In SIESTA, we ran optB88-vdW calculations on 14 crystals of three elements. The table holds the resulting density and volume per atom.

```
crystal,structure,density (g/cm³),volume per atom (Å³)
CoCuAu,P3m1,12.523,14.120
ZrHf4N5,I4/m,12.261,11.853
TiTaN2,Imm2,10.223,10.429
HfTa3O8,C2/m,9.677,12.145
ZrHfO4,P-4m2,8.105,11.394
V6CoNi,Pm-3,6.966,12.612
Al4Ni3Pd,P4/mmm,6.279,12.906
Li2WO4,spinel,5.627,11.033
Na2WO4,spinel,5.076,13.730
CdSnP2,I-42d,4.556,26.703
Sr2BrN,R-3m,4.554,24.535
GeSnS2,Cmc2_1,4.366,24.292
TiNbAl6,Cmmm,3.866,16.250
CuSiP2,I-42d,3.430,18.587
```

With 12.523 g/cm³, the density of CoCuAu is the highest in this table. The density of CuSiP2, 3.430 g/cm³, is the lowest. As a tendency, a crystal with a higher density has a smaller volume per atom.

CoCuAu and Li2WO4 go against this tendency. The density is 12.523 g/cm³ for CoCuAu and 5.627 g/cm³ for Li2WO4, so it is higher for CoCuAu, but the volume per atom of CoCuAu is larger: 14.120 Å³ compared with 11.033 Å³. Why is CoCuAu denser than Li2WO4 when its volume per atom is larger? Its atoms are heavier on average: 106.48 u for CoCuAu and 37.39 u for Li2WO4. With density equal to mean atomic mass over volume per atom, this accounts for the difference. If you split the table into the 3 crystals that contain hafnium and the rest, the mean density is 10.014 g/cm³ for the first group and 6.133 g/cm³ for the second.